**Calculated change in volume per atom and distance to the site's neighbours for point defects in crystals that contain selenium**

Here are change in volume per atom and distance to the site's neighbours for 14 point defects in crystals that contain selenium. None of these are measured. They were calculated with PBE+D3(BJ) in VASP.

| crystal | crystal structure | defect | change in volume (%) | mean distance to neighbours (Å) |
|---|---|---|---|---|
| GeSeS | P3m1 | P-doped, cell of 27 atoms | -3.3 | 2.460 |
| BiSbTe2Se | R3m | I-doped, cell of 30 atoms | 2.6 | 3.204 |
| Sb2Te2Se | R-3m | Cl-doped, −0.8% biaxial strain in the (0001) plane, cell of 35 atoms | 0.0 | 3.073 |
| PtSe2 | CdI2 type | As-doped, +1.6% biaxial strain in the (0001) plane, cell of 27 atoms | -0.2 | 2.525 |
| TiSeS | P3m1 | 8.33% Sb | 0.0 | 2.850 |
| W3MoTe4Se4 | Pmm2 | 25% Bi | 0.6 | 2.921 |
| TiMoSe2S2 | P3m1 | Cl-doped, cell of 36 atoms | -0.4 | 2.490 |
| NbWSe4 | P-6m2 | Bi-doped, cell of 24 atoms | 4.9 | 2.783 |
| ZnSnSe2 | R3m | Br-doped, cell of 28 atoms | 1.1 | 2.930 |
| GaIn3TeSe3 | P3m1 | As-doped, cell of 32 atoms | -1.0 | 2.491 |
| ZrHfTeSeS2 | Pm | Sb-doped, cell of 24 atoms | 0.1 | 2.916 |
| BiSb3Te3Se3 | R3m | Br-doped, cell of 30 atoms | 1.3 | 3.139 |
| TaMoSe4 | P-6m2 | Bi-doped, cell of 24 atoms | 1.0 | 2.877 |
| WSe2 | P6_3/mmc | 6.25% Br, +1% biaxial strain in the (0001) plane | 0.0 | 2.634 |

I-doped BiSbTe2Se has the largest distance to the site's neighbours, at 3.204 Å. P-doped GeSeS has the smallest, at 2.460 Å. Change in volume per atom and distance to the site's neighbours tend to go together. Where the change in volume per atom is larger, the distance to the site's neighbours is usually larger too.

The tendency does not hold for Bi-doped NbWSe4 and Cl-doped Sb2Te2Se. The change in volume per atom is 4.9 % for Bi-doped NbWSe4 and 0.0 % for Cl-doped Sb2Te2Se. The distance to the site's neighbours is 2.783 Å for Bi-doped NbWSe4 and 3.073 Å for Cl-doped Sb2Te2Se, so smaller for Bi-doped NbWSe4. Consider the 3 crystals that contain antimony. On average their distance to the site's neighbours is 3.139 Å. The remaining crystals average 2.716 Å.